# Crystals that contain oxygen: calculated band gaps

For 10 crystals that contain oxygen, the band gaps listed in the table are results of calculations carried out with FLEUR at the PBEsol level. All crystals were first relaxed at the r2SCAN level, and these structures were then used throughout. The mean atomic mass given in the table is not a calculated result but follows directly from the chemical formula.

| crystal | structure | mean atomic mass (u) | band gap (eV) |
|---|---|---|---|
| CdSbO3 | R3 | 56.4 | 1.27 |
| BaCeO3 | cubic perovskite | 65.1 | 2.34 |
| In6WO12 | R-3 | 56.0 | 1.97 |
| K2TaNbO6 | Cm | 44.8 | 2.15 |
| Li2TaNbO6 | Fm-3m | 38.4 | 1.96 |
| Ca2ZnO3 | P-3m1 | 32.3 | 3.05 |
| Ba2TiSnO6 | Fm-3m | 53.7 | 2.90 |
| Sr2TiPbO6 | P4/mmm | 52.6 | 0.34 |
| Mg4Se3O | Pm-3m | 43.8 | 1.46 |
| PbZrO3 | Amm2 | 69.3 | 2.60 |

Within this table, the mean atomic mass and the band gap show no clear relation to each other. The largest band gap in the set belongs to Ca2ZnO3 (3.05 eV), and the smallest to Sr2TiPbO6 (0.34 eV).